**Calculated volume per atom, formation energy and density of crystals that contain cadmium**

The table lists the volume per atom, formation energy and density of 9 crystals that contain cadmium, calculated with PET-OMat-S in UPET.

```
crystal         structure  volume per atom (Å³)  formation energy (eV/atom)  density (g/cm³)
MnCd            CsCl type                 18.07                        0.28             7.69
CdSn2Pb3Te4Se2       Cmmm                 31.81                       −0.37             7.13
Cd2HgTe3             Imm2                 36.58                       −0.36             6.12
Zn2CdHgS4           P-42m                 23.18                       −0.58             5.12
Zn3CdHgS5             R3m                 22.63                       −0.61             4.91
Zn2CdP2             P-42m                 20.65                        0.05             4.91
MgCd2Te3             P3m1                 35.73                       −0.60             4.89
MgCdTe2             P-4m2                 35.42                       −0.67             4.59
Cs2Cd2I3Cl3         P-4m2                 37.49                       −1.32             4.33
```

At 7.69 g/cm³, the density of MnCd is the highest in the table. The lowest is that of Cs2Cd2I3Cl3, at 4.33 g/cm³. Crystals with a higher formation energy mostly have a higher density as well. Zn2CdP2 departs from this pattern relative to CdSn2Pb3Te4Se2. Its formation energy is higher, 0.05 eV/atom against −0.37 eV/atom, while its density is lower, 4.91 g/cm³ against 7.13 g/cm³.